Crystals of space group R-3m: bulk modulus, elastic constant C33, formation energy and elastic constant C44

SevenNet 0.13.0 calculations with SevenNet-l3i5 give the bulk modulus, elastic constant C33, formation energy and elastic constant C44 listed here for 15 crystals of space group R-3m.

| crystal | bulk modulus (GPa) | C33 (GPa) | formation energy (eV/atom) | C44 (GPa) |
|---|---|---|---|---|
| TiSnC2 | 225.8 | 400.4 | 0.35 | 102.76 |
| Fe3SnPb | 89.8 | 138.3 | 0.05 | 23.38 |
| ZrGe5N8 | 192.1 | 318.8 | -0.13 | 109.48 |
| Mn3Ni3Ge2 | 155.8 | 270.9 | -0.17 | 45.42 |
| Ti4Cr2AlSn | 154.4 | 212.9 | -0.21 | 19.68 |
| Mn2Ni4AuSi | 148.7 | 240.3 | -0.24 | 26.48 |
| CoPdSi2Ge2 | 103.0 | 115.5 | -0.28 | 15.44 |
| Mg2GaNi3 | 113.5 | 190.6 | -0.37 | 39.45 |
| TlCu3O2 | 52.6 | 74.7 | -0.47 | 4.95 |
| Nb8C5 | 187.6 | 319.4 | -0.51 | 79.90 |
| ScNbC2 | 205.7 | 397.6 | -0.63 | 146.19 |
| Hf2Ti6C5 | 163.1 | 275.3 | -0.78 | 73.08 |
| LaTaS2O2 | 129.3 | 244.6 | -1.86 | 49.67 |
| CsBiF4 | 43.7 | 70.9 | -2.61 | 18.07 |
| ScAgF4 | 71.7 | 92.2 | -2.94 | 8.71 |

The elastic constant C44 and the elastic constant C33 tend to rise together: a higher elastic constant C44 mostly comes with a higher elastic constant C33. Compare CsBiF4 and ScAgF4: the elastic constant C44 is higher for CsBiF4 (18.07 GPa, against 8.71 GPa), but the elastic constant C33 is lower (70.9 GPa, against 92.2 GPa). Mean elastic constant C44: 100.48 GPa for the 4 crystals that contain carbon, 32.79 GPa for the rest. The elastic constant C44 is highest for ScNbC2, at 146.19 GPa, and lowest for TlCu3O2, at 4.95 GPa.